I ran PBEsol calculations in the unnamed code for 8 crystals of space group P-1 that contain phosphorus, and the table below gives the lattice parameter b, mean nearest-neighbour distance and lattice parameter c that came out of them.

| crystal | b (Å) | mean nearest-neighbour distance (Å) | c (Å) |
|---|---|---|---|
| Zn2PHO5 | 5.673 | 1.52 | 6.5179 |
| Ga3PN2 | 5.848 | 1.84 | 6.0643 |
| RuP3 | 5.917 | 2.23 | 8.0628 |
| RuP4 | 7.130 | 2.21 | 7.5069 |
| Na4Ag5P3 | 7.162 | 2.48 | 8.4583 |
| AlGa3As2P2 | 7.842 | 2.36 | 7.9428 |
| Al3GaAs2P2 | 7.859 | 2.36 | 8.0186 |
| NiP2O6 | 8.593 | 1.57 | 9.1109 |

- The largest lattice parameter c belongs to NiP2O6 and the smallest lattice parameter c belongs to Ga3PN2, with values of 9.1109 Å and 6.0643 Å.
- The lattice parameter c and the lattice parameter b broadly go together here, so that a larger lattice parameter c usually comes with a larger lattice parameter b.
- Not every pair fits, though. RuP3 has a lattice parameter c of 8.0628 Å and AlGa3As2P2 one of 7.9428 Å, so RuP3 is the one with the larger lattice parameter c, and still its lattice parameter b of 5.917 Å is smaller than the 7.842 Å of AlGa3As2P2.